Calculated bulk modulus, density and Young's modulus for crystals of space group Amm2

Calculations with MACE-MPA-0 in MACE 0.3.16 gave the bulk modulus, density and Young's modulus for 9 crystals of space group Amm2, which are tabulated below.

<table>
<tr><th>crystal</th><th>bulk modulus (GPa)</th><th>density (g/cm³)</th><th>Young's modulus (GPa)</th></tr>
<tr><td>Mg10AlAs</td><td>44</td><td>2.2</td><td>28.02</td></tr>
<tr><td>Cu4Hg2GeSnSe8</td><td>51</td><td>6.2</td><td>48.44</td></tr>
<tr><td>Zn7CdO8</td><td>120</td><td>5.6</td><td>99.50</td></tr>
<tr><td>Li8ZrSnO8</td><td>77</td><td>3.3</td><td>101.52</td></tr>
<tr><td>PtIr3Si2Ge2</td><td>185</td><td>13.9</td><td>168.88</td></tr>
<tr><td>Ba3ZrHfSnO9</td><td>145</td><td>7.0</td><td>218.55</td></tr>
<tr><td>Ta3B2C</td><td>215</td><td>13.4</td><td>260.06</td></tr>
<tr><td>TiWMoSi3</td><td>219</td><td>8.0</td><td>283.84</td></tr>
<tr><td>WMo5C6</td><td>385</td><td>9.9</td><td>429.85</td></tr>
</table>

Across the table, the bulk modulus and the density mostly increased together. One deviation concerned TiWMoSi3 and PtIr3Si2Ge2. Although TiWMoSi3 had the higher bulk modulus, with 219 GPa against 185 GPa, its density (8.0 g/cm³) was lower than that of PtIr3Si2Ge2 (13.9 g/cm³). The mean density was 5.3 g/cm³ among the 3 crystals that contain oxygen and 8.9 g/cm³ among the others. The density of Ta3B2C (13.4 g/cm³) and that of TiWMoSi3 (8.0 g/cm³) differed clearly, although their bulk modulus was nearly the same, at 215 GPa and 219 GPa. Of the crystals listed, PtIr3Si2Ge2 had the highest density (13.9 g/cm³) and Mg10AlAs the lowest (2.2 g/cm³).